Density and effective hole mass of crystals that contain selenium, calculated

Scope: 10 crystals that contain selenium. Quantities: density and effective hole mass. All were calculated with N12 in VASP.

| crystal | structure | density (g/cm³) | hole mass (mₑ) |
|---|---|---|---|
| CaMgInAgSe4 | I-4 | 4.4 | 0.660 |
| AlCd2AgSe4 | I-42m | 5.3 | 0.350 |
| LiAlCd2Se4 | I-42m | 4.7 | 0.393 |
| MgCu2GeSe4 | I-42m | 5.0 | 0.186 |
| Ca2InAgSe4 | I-42m | 4.1 | 3.924 |
| MgZn5Se6 | Pmm2 | 5.0 | 0.292 |
| AlCd2AuSe4 | I-42m | 6.1 | 0.156 |
| Mg2InAgSe4 | I-42m | 4.6 | 0.375 |
| LiGaSe2 | I-42d | 4.2 | 0.469 |
| LiGa2AgSe4 | I-4 | 5.0 | 0.413 |

The effective hole mass of Ca2InAgSe4 is the largest in the set (3.924 mₑ). The effective hole mass of AlCd2AuSe4 is the smallest (0.156 mₑ). Sorting by effective hole mass roughly reverses the order by density. A larger effective hole mass mostly means a lower density. AlCd2AgSe4 and MgCu2GeSe4 go against this. AlCd2AgSe4 has the larger effective hole mass (0.350 mₑ against 0.186 mₑ), yet its density is higher: 5.3 g/cm³ against 5.0 g/cm³. The 3 crystals that contain indium have a mean effective hole mass of 1.653 mₑ. The others average 0.323 mₑ.